## Crystals of space group R3m and their calculated product of resistivity and mean free path, Fermi velocity, c-axis Drude plasma energy and volume per atom

Calculations with r2SCAN in the unnamed plane-wave code have given us the product of resistivity and mean free path, Fermi velocity, c-axis Drude plasma energy and volume per atom of 7 crystals of space group R3m, which are set out in the table below.

\begin{tabular}{lrrrr}
\hline
crystal & resistivity × mean free path (×10⁻¹⁶ Ω m²) & mean Fermi velocity (×10⁵ m/s) & c-axis Drude plasma energy (eV) & volume per atom (Å³) \\
\hline
ZrAs & 55.113 & 3.2 & 1.4 & 20.5 \\
RuWN & 12.536 & 3.5 & 3.0 & 11.6 \\
TaMoN & 10.348 & 3.7 & 4.5 & 12.7 \\
TiTaC & 10.011 & 3.8 & 5.2 & 13.5 \\
Nb2GaC & 13.021 & 5.0 & 2.4 & 14.4 \\
TiNbCN & 8.528 & 6.5 & 5.0 & 10.4 \\
ZrNbCN & 9.362 & 6.7 & 5.0 & 11.7 \\
\hline
\end{tabular}

The largest volume per atom in the table belongs to ZrAs (20.5 Å³), and the smallest to TiNbCN (10.4 Å³). As the product of resistivity and mean free path becomes larger, the volume per atom generally becomes larger as well, though a few crystals may depart from this pattern. Against this trend, RuWN combines a larger product of resistivity and mean free path than TiTaC (12.536 ×10⁻¹⁶ Ω m² versus 10.011 ×10⁻¹⁶ Ω m²) with a volume per atom that is smaller (11.6 Å³ versus 13.5 Å³). For the rest of the table the mean volume per atom is 16.1 Å³, whereas for the 4 crystals that contain nitrogen it is 11.6 Å³.